Values of minimum direct gaps obtained for crystals that contain hydrogen

The table below lists the minimum direct gaps of 7 crystals that contain hydrogen, as calculated with PBE+D3(BJ) in VASP. Prior to these calculations, PBEsol had been used to relax the crystal structures. The mean atomic mass was determined from the chemical formula and not from the calculations.

```
crystal    structure  minimum direct gap (eV)  mean atomic mass (u)
Ba8P4H2O      I4/mmm                     0.58                    83
KAgH2O2           Pm                     1.18                    30
Ba8Bi4H2O     I4/mmm                     0.45                   130
LiH2N            I-4                     3.60                     6
KCuH2O2           Pm                     0.82                    23
Ba8As4H2O     I4/mmm                     0.56                    94
KHS           P2_1/m                     3.42                    24
```

Crystals with a higher mean atomic mass tended to have a smaller minimum direct gap. Compared with KCuH2O2, KAgH2O2 had a higher mean atomic mass, 30 u against 23 u, and yet a larger minimum direct gap, 1.18 eV against 0.82 eV, contrary to the tendency.